This table covers 6 crystals of space group Cm that contain phosphorus. It shows density, minimum direct gap, formation energy and mean nearest-neighbour distance. These were computed with optB88-vdW, using SIESTA.

```
crystal,density (g/cm³),minimum direct gap (eV),formation energy (eV/atom),mean nearest-neighbour distance (Å)
Al4PN3,2.9,0.48,-1.25,1.982
Al6AsP5,2.5,1.97,-0.73,2.406
AlGa3AsP3,3.8,1.25,-0.47,2.411
Ga6AsP5,4.1,1.12,-0.40,2.407
B6AsP5,3.3,1.39,-0.39,1.993
Ga3InAsP3,4.4,0.58,-0.34,2.435
```

Crystals with a larger mean nearest-neighbour distance mostly have a higher density as well. Compare Al6AsP5 with Al4PN3. Al6AsP5 has the larger mean nearest-neighbour distance: 2.406 Å against 1.982 Å. Its density is lower, though: 2.5 g/cm³ against 2.9 g/cm³. Compare Al6AsP5 and Ga6AsP5. The mean nearest-neighbour distance is almost equal (2.406 Å, 2.407 Å). The density is not (2.5 g/cm³, 4.1 g/cm³). Going down a group gives this series: B6AsP5 3.3 g/cm³, Al6AsP5 2.5 g/cm³, Ga6AsP5 4.1 g/cm³. The density shows no steady trend.